**Table of transverse speed of sound and Young's modulus for crystals of four elements**

This entry covers 12 crystals of four elements. Their transverse speed of sound and Young's modulus were calculated with PET-OMAD-S, using UPET. These results do not settle whether each crystal can be made. Some are purely theoretical.

| crystal | structure | transverse speed of sound (km/s) | Young's modulus (GPa) |
|---|---|---|---|
| ZrHf3TiN5 | Imm2 | 3.60 | 362.4 |
| Al2GaIn3N6 | P3m1 | 3.40 | 176.8 |
| ZrHfNi4Si4 | Cmmm | 2.91 | 173.5 |
| HfAg2MoO6 | R-3 | 2.80 | 171.3 |
| YScPt2Sb2 | P-4m2 | 2.35 | 137.9 |
| GaCuSeS | Cc | 2.42 | 79.6 |
| GaCuTeSe | Cc | 2.04 | 64.5 |
| AlGa2In2Sb5 | R3m | 2.07 | 58.7 |
| CdCu2SnSe4 | Aem2 | 1.68 | 44.7 |
| Li2HgSiSe4 | Ama2 | 1.58 | 32.6 |
| SiGeSe2S2 | C2 | 1.89 | 32.5 |
| Li3PSe2S2 | P-42m | 1.95 | 28.2 |

A higher transverse speed of sound usually goes with a higher Young's modulus here. This is a tendency, not a strict rule. Li3PSe2S2 has a higher transverse speed of sound than CdCu2SnSe4, at 1.95 km/s against 1.68 km/s. Yet its Young's modulus is lower, at 28.2 GPa against 44.7 GPa.